A table of volume per atom and effective electron mass for crystals that contain oxygen

Here we look at 17 crystals that contain oxygen. For each one, the table gives the volume per atom and effective electron mass as calculated with LAK using VASP.

\begin{tabular}{lrrr}
\hline
crystal & structure & volume per atom (Å³) & electron mass (mₑ) \\
\hline
Al2GaInO6 & R3 & 9.97 & 0.32 \\
GeCO4 & F-43m & 15.22 & 0.50 \\
Li4ZrTiSi2O10 & P4mm & 10.66 & 2.48 \\
LaYAl2O6 & R32 & 10.75 & 1.16 \\
Ti2SiGeO8 & C2/m & 9.71 & 0.77 \\
BaTaSbO6 & F-43m & 14.16 & 0.36 \\
WPb2O5 & C2/m & 18.06 & 1.09 \\
KYTi2O6 & Amm2 & 11.99 & 1.06 \\
ZrGe2SnO6 & R3m & 14.30 & 0.73 \\
KYHf2O6 & Amm2 & 13.88 & 1.16 \\
LaZrNO2 & Pmma & 14.84 & 0.58 \\
ZrTiGe2O6 & Fm-3m & 13.02 & 0.31 \\
MoPb2O5 & C2/m & 17.86 & 1.11 \\
Sr2SnPbO6 & Fm-3m & 14.55 & 0.13 \\
ScInO3 & R3m & 13.23 & 0.32 \\
ZrHfPb2O6 & I4mm & 14.81 & 0.34 \\
ZrHfO4 & R-3m & 11.07 & 1.06 \\
\hline
\end{tabular}

Comparing volume per atom and effective electron mass in this table, no clear relation between the two appears. Splitting the table into two groups helps. Those that contain lead, 4 crystals in all, average 16.32 Å³ in volume per atom, compared with 12.52 Å³ for the rest.

The largest volume per atom belongs to WPb2O5, at 18.06 Å³. At the other end sits Ti2SiGeO8, whose volume per atom of 9.71 Å³ is the smallest in the table. Compare Li4ZrTiSi2O10 and LaYAl2O6: their volume per atom is nearly the same (10.66 Å³ and 10.75 Å³), but their effective electron mass differs clearly (2.48 mₑ and 1.16 mₑ).